**Computed birefringence and refractive index of some crystals that contain bismuth**

The table below lists the birefringence and refractive index of 9 crystals that contain bismuth, as calculated with PBE in VASP 6.6.1.

| crystal | structure | birefringence, extraordinary less ordinary index | long-wavelength refractive index |
|---|---|---|---|
| Ba2YBiO6 | Fm-3m | 0.00 | 2.2 |
| CaBi2O4 | spinel | 0.00 | 2.3 |
| Al3BiO6 | R3 | 0.00 | 2.2 |
| ScAl2BiO6 | R3 | -0.02 | 2.3 |
| NaZr2BiO6 | P4mm | -0.03 | 2.2 |
| ScGaBi2O6 | R3 | -0.09 | 2.5 |
| NaTi2BiO6 | P4mm | -0.09 | 2.3 |
| CaBi2O4 | R3m | -0.11 | 2.4 |
| AgBiO2 | R-3m | -0.29 | 2.5 |

As a rule, though not always, the crystals whose refractive index is higher are those whose birefringence is lower. Not every pair fits, however. For CaBi2O4 (spinel) and NaZr2BiO6 the refractive index is 2.3 and 2.2, and the birefringence is 0.00 and -0.03, so the higher refractive index here goes with the higher birefringence.